For 11 crystals that contain oxygen we list here the elastic constant C12, effective electron mass, longitudinal speed of sound and band gap, which were obtained from calculations with r2SCAN, carried out in VASP.

```
crystal,C12 (GPa),electron mass (mₑ),longitudinal speed of sound (km/s),band gap (eV)
Al2O3 (R-3c),163.3,0.39,11.01,7.2
SiO2 (P3_221),7.9,0.50,6.09,6.6
MgAl2O4 (spinel),161.7,0.39,9.87,6.2
TiGeO4 (F-43m),101.6,4.05,7.96,4.8
LaAlO3 (cubic perovskite),143.8,0.54,7.82,4.0
LaGaO3 (cubic perovskite),131.5,0.60,7.07,3.9
BeTeO4 (I-4),-9.8,0.65,3.57,3.5
KTaO3 (cubic perovskite),84.1,0.42,7.48,2.6
TiPbBi2O6 (R3),144.8,0.94,3.42,2.3
K2O (antifluorite),15.2,0.41,4.66,2.2
Sn2SeO3 (R-3m),46.7,0.28,5.00,2.1
```

The longitudinal speed of sound broadly follows the band gap, so that crystals whose band gap is larger tend to have a longitudinal speed of sound that is higher too. The tendency does not hold everywhere. Compared with LaAlO3, SiO2 has the larger band gap (6.6 eV against 4.0 eV) but a longitudinal speed of sound that is lower, 6.09 km/s against 7.82 km/s. Grouping the crystals shows a mean longitudinal speed of sound of 9.57 km/s for the 3 that contain aluminium, set against 5.66 km/s for all the others. The longitudinal speeds of sound range from 3.42 km/s for TiPbBi2O6 up to 11.01 km/s for Al2O3.